# Notes on crystals of 5 elements: effective electron mass and band gap

Calculations with vdW-DF in SIESTA give the effective electron mass and band gap of 6 crystals of 5 elements. The table collects the results. A prior relaxation with r2SCAN provided the crystal structures. The mean atomic mass is not a result of the calculations. It follows directly from the formula.

```
crystal            electron mass (mₑ)  band gap (eV)  mean atomic mass (u)
AlGa2In2As4P (Cm)                0.05           0.53                  72.7
KSrGeO3F (P-6m2)                 0.57           2.89                  38.0
KCdGeO3F (P-6m2)                 0.31           1.07                  41.6
KBaGeO3F (P-6m2)                 0.62           2.96                  45.2
AlGa3InAs4P (Cm)                 0.06           0.68                  68.2
AlGaIn3As4P (Cm)                 0.04           0.38                  77.2
```

Without exception, the order by effective electron mass matches the order by band gap.

Such calculations do not settle whether these crystals can all be made. Some have only been described on paper.